### Table of density of states near the Fermi level and work function for films that contain bismuth

In this exercise we look at 9 films that contain bismuth. Their density of states near the Fermi level and work function were calculated with PBE, using VASP, and are listed in the table. The crystal structures were relaxed beforehand with PBEsol, a different method from the one used for these values.

| crystal | crystal structure | film | DOS within 0.2 eV of the Fermi level (states/eV per atom) | work function (eV) |
|---|---|---|---|---|
| In3Bi2Sb(100) | – | 8 Å, Bi at the surface | 0.51 | 4.28 |
| ScBi(110) | rock salt | 14.7 Å | 0.31 | 4.03 |
| Ti2Ge2BiSb(100) | – | 7 Å, Bi at the surface | 0.79 | 4.05 |
| In2Bi(11-20) | P6_3/mmc | 10.8 Å | 0.47 | 3.97 |
| CuAuBi(100) | P4/nmm | 8.4 Å | 0.36 | 4.53 |
| BiAs(100) | C2/m | 10.8 Å | 0.14 | 4.24 |
| PtBi2(100) | I4/mmm | 8.5 Å | 0.47 | 4.32 |
| Ga2Pd4BiSb(100) | – | 7 Å, Bi at the surface | 0.42 | 4.29 |
| Ga3Bi2As(010) | Imm2 | 13.0 Å | 0.04 | 4.11 |

Of all the crystals listed, CuAuBi(100) has the largest work function (4.53 eV) and In2Bi(11-20) the smallest (3.97 eV). The density of states near the Fermi level and the work function show no clear relation in this table.